## Point defects in crystals that contain oxygen: distance to the site's neighbours and gap between filled and empty levels

The table below lists the distance to the site's neighbours and gap between filled and empty levels of 9 point defects in crystals that contain oxygen. All values were calculated with PBEsol using VASP 6.6.1.

\begin{tabular}{lrrrr}
\hline
crystal & crystal structure & defect & mean distance to neighbours (Å) & gap between filled and empty levels (eV) \\
\hline
MgZn3O4 & P3m1 & Al-doped, cell of 48 atoms & 1.8059 & 0.00 \\
ZnCdO2 & R3m & Ga-doped, cell of 28 atoms & 1.8709 & 0.00 \\
BaSrTi2O6 & P4mm & 8.33\% N & 1.9348 & 0.00 \\
Sr4PtO6 & R-3c & Fe-doped, cell of 44 atoms & 1.9494 & 0.14 \\
Li4H8Br3ClO4 & Pm & 12.5\% Ni & 2.0288 & 0.49 \\
MgZnO2 & Pm & Sb-doped, cell of 24 atoms & 2.2496 & 0.00 \\
LuBO3 & R-3c & 16.7\% Cl & 2.2562 & 0.44 \\
LaY2AlO6 & R3 & Bi-doped, cell of 30 atoms & 2.3655 & 3.11 \\
NaLaTi2O6 & I-42m & Li-doped, cell of 40 atoms & 2.7143 & 2.08 \\
\hline
\end{tabular}

The 3 crystals that contain zinc have a mean gap between filled and empty levels of 0.00 eV, while the others average 1.04 eV. There is a tendency in the table for the distance to the site's neighbours to be larger where the gap between filled and empty levels is larger. We should not read too much into this tendency. For Fe-doped Sr4PtO6 the gap between filled and empty levels is 0.14 eV and for Sb-doped MgZnO2 it is 0.00 eV, so Fe-doped Sr4PtO6 has the larger gap between filled and empty levels. Its distance to the site's neighbours, however, is smaller, at 1.9494 Å against 2.2496 Å.